## Band gaps of crystals of space group I4/mmm

For 15 crystals of space group I4/mmm, the band gaps were calculated with mBJ using VASP, and the results are collected below. All calculations start from structures that had already been relaxed with PBEsol. Keep in mind that the mean atomic mass comes straight from the formula, not from the calculations.

| crystal | mean atomic mass (u) | band gap (eV) |
|---|---|---|
| YSc2GaN4 | 38.07 | 1.48 |
| Rb2ZnF4 | 44.62 | 7.33 |
| YSc2AlN4 | 32.73 | 1.31 |
| Mg3Zn2O5 | 28.37 | 4.00 |
| K2MnF4 | 29.88 | 5.35 |
| Al2Os | 81.40 | 0.42 |
| Ca2ZnN2 | 34.71 | 1.66 |
| Bi2SeO2 | 105.79 | 1.21 |
| SrLi2Ta2O7 | 47.95 | 3.61 |
| Li2Ag2I2O | 71.35 | 1.93 |
| Sr2TiO4 | 41.01 | 2.99 |
| YSc2InN4 | 43.71 | 1.42 |
| Rb2HgO2 | 80.70 | 3.70 |
| Rb3Ca2Cl7 | 48.73 | 6.73 |
| Ta2O5 | 63.13 | 3.18 |

The band gap does not follow the mean atomic mass in any clear way here.